The table below lists the distance to the site's neighbours and change in volume per atom of 8 point defects in crystals that contain tellurium, all calculated with PBE in VASP 6.6.1.

```
crystal    crystal structure                                                             defect  mean distance to neighbours (Å)  change in volume (%)
Cd3TeSeS                P3m1                                                              25% I                            3.110                   4.9
AgSbTeSe                P3m1  I-doped, −2% biaxial strain in the (0001) plane, cell of 36 atoms                            3.301                   3.6
MgCdTe2                 P3m1                                                             25% In                            2.989                   2.4
InAuTeSe                 R3m                                         Pb-doped, cell of 28 atoms                            3.067                   1.2
Te                    P3_121                                          I-doped, cell of 27 atoms                            3.248                   0.8
CdHgTeS                  R3m                                         As-doped, cell of 28 atoms                            2.611                   0.3
Li2GaPTe              P4/mmm                                                             25% Si                            2.413                  −0.9
Cd3Hg2Te5                R3m                                         Zn-doped, cell of 30 atoms                            2.712                  −1.3
```

I-doped AgSbTeSe has the largest distance to the site's neighbours in the table at 3.301 Å, while Li2GaPTe with 25% Si has the smallest at 2.413 Å. There is a general tendency for the change in volume per atom to be larger where the distance to the site's neighbours is larger, with some exceptions. This does not hold for I-doped Te and MgCdTe2 with 25% In: the distance to the site's neighbours of I-doped Te is larger (3.248 Å compared with 2.989 Å), but its change in volume per atom is smaller, 0.8 % against 2.4 %.